None of the numbers below were measured. The Debye temperature and lattice thermal conductivity at 300 K of these 12 crystals that contain tellurium were calculated with PBEsol in the unnamed plane-wave code.

```json
[
  {"crystal": "Hg6Te3Se2S", "structure": "P3m1", "elastic Debye temperature (K)": 138, "lattice thermal conductivity at 300 K (W/(m K))": 0},
  {"crystal": "Hg4Te3Se", "structure": "P-4m2", "elastic Debye temperature (K)": 138, "lattice thermal conductivity at 300 K (W/(m K))": 1},
  {"crystal": "CdAg2GeTe4", "structure": "I-42m", "elastic Debye temperature (K)": 163, "lattice thermal conductivity at 300 K (W/(m K))": 1},
  {"crystal": "SnPb6Te7", "structure": "R-3m", "elastic Debye temperature (K)": 191, "lattice thermal conductivity at 300 K (W/(m K))": 2},
  {"crystal": "Zn5Cd2Te6S", "structure": "R3m", "elastic Debye temperature (K)": 205, "lattice thermal conductivity at 300 K (W/(m K))": 2},
  {"crystal": "ZnAg2GeTe4", "structure": "I-4", "elastic Debye temperature (K)": 182, "lattice thermal conductivity at 300 K (W/(m K))": 2},
  {"crystal": "Cd6Te3Se2S", "structure": "P3m1", "elastic Debye temperature (K)": 168, "lattice thermal conductivity at 300 K (W/(m K))": 3},
  {"crystal": "Cd4Te2SeS", "structure": "P3m1", "elastic Debye temperature (K)": 172, "lattice thermal conductivity at 300 K (W/(m K))": 3},
  {"crystal": "ZnCd3Te2Se2", "structure": "P3m1", "elastic Debye temperature (K)": 183, "lattice thermal conductivity at 300 K (W/(m K))": 5},
  {"crystal": "MgCu2GeTe4", "structure": "I-42m", "elastic Debye temperature (K)": 208, "lattice thermal conductivity at 300 K (W/(m K))": 5},
  {"crystal": "Zn5Te2Se2S", "structure": "R3m", "elastic Debye temperature (K)": 259, "lattice thermal conductivity at 300 K (W/(m K))": 9},
  {"crystal": "ZnCu2GeTe4", "structure": "I-42m", "elastic Debye temperature (K)": 222, "lattice thermal conductivity at 300 K (W/(m K))": 11}
]
```

Averaged over the 5 crystals that contain zinc, the Debye temperature is 210 K. Averaged over all the others, it is 168 K. Look down the table and a trend appears: crystals whose lattice thermal conductivity at 300 K is higher usually have a Debye temperature that is higher. The trend does not hold for Cd6Te3Se2S and SnPb6Te7. With 3 W/(m K) against 2 W/(m K), Cd6Te3Se2S is the one whose lattice thermal conductivity at 300 K is higher, but its Debye temperature is lower (168 K against 191 K).